For 12 crystals of space group I-42m I calculated the mean nearest-neighbour distance, effective electron mass, elastic constant C12 and formation energy with PBEsol, running the calculations in the unnamed plane-wave code. The results are in the table that follows.

| crystal | mean nearest-neighbour distance (Å) | electron mass (mₑ) | C12 (GPa) | formation energy (eV/atom) |
|---|---|---|---|---|
| Mg2ZnHgTe4 | 2.696 | 0.100 | 35.08 | -0.536 |
| Zn2AlAgS4 | 2.307 | 0.187 | 65.21 | -0.790 |
| MgCu2SiS4 | 2.217 | 0.233 | 76.90 | -0.753 |
| HfZnGa2N4 | 1.981 | 0.355 | 142.49 | -0.724 |
| TiCdCu2S4 | 2.306 | 0.817 | 76.64 | -0.730 |
| Ca2AlAgS4 | 2.408 | 0.276 | 49.87 | -1.318 |
| Ga4SbAsP2 | 2.424 | 0.059 | 50.10 | -0.273 |
| Cu2HgSiS4 | 2.233 | 0.125 | 75.45 | -0.449 |
| AlAgHg2S4 | 2.368 | 0.086 | 59.76 | -0.477 |
| Zn2AlAgTe4 | 2.643 | 0.092 | 40.68 | -0.345 |
| Mg2ZnHgS4 | 2.382 | 0.187 | 56.58 | -0.963 |
| MgAg2SnS4 | 2.449 | 0.114 | 56.15 | -0.546 |

Of all the crystals here, HfZnGa2N4 has the highest elastic constant C12 (142.49 GPa), while Mg2ZnHgTe4 has the lowest (35.08 GPa). On the whole, the mean nearest-neighbour distance is smaller where the elastic constant C12 is higher, though not in every case. The tendency does not hold for MgAg2SnS4 and Ca2AlAgS4. The elastic constant C12 of MgAg2SnS4 is 56.15 GPa and that of Ca2AlAgS4 is 49.87 GPa, but the mean nearest-neighbour distance of MgAg2SnS4, 2.449 Å, is larger than the 2.408 Å of Ca2AlAgS4.